### Crystals of space group I4/mmm that contain arsenic: mean nearest-neighbour distance and density

The values in the table are computed ones: the mean nearest-neighbour distance and density of 7 crystals of space group I4/mmm that contain arsenic, from PBE runs in the unnamed code. Unlike the other columns, the mean atomic mass needs no calculation. It follows from the formula.

| crystal | mean atomic mass (u) | mean nearest-neighbour distance (Å) | density (g/cm³) |
|---|---|---|---|
| Cs5Ca2As3 | 96.9 | 3.5038 | 4.00 |
| Rb5Ca2As3 | 73.2 | 3.4160 | 3.25 |
| BaSr3Ag8As8 | 93.1 | 2.8311 | 6.71 |
| NbAs2 | 80.9 | 2.7785 | 7.93 |
| BaPd2As2 | 100.0 | 2.7700 | 7.64 |
| BaCu2As2 | 82.9 | 2.6724 | 6.56 |
| LaRu2As2 | 98.2 | 2.6169 | 8.49 |

Most crystals with a larger mean nearest-neighbour distance show a lower density, but this holds as a tendency rather than a rule. The tendency does not hold for NbAs2 and BaCu2As2. The mean nearest-neighbour distance of NbAs2 is larger, 2.7785 Å compared with 2.6724 Å, but its density, 7.93 g/cm³, is higher than that of BaCu2As2, 6.56 g/cm³. The highest density belongs to LaRu2As2 (8.49 g/cm³), the lowest density to Rb5Ca2As3 (3.25 g/cm³).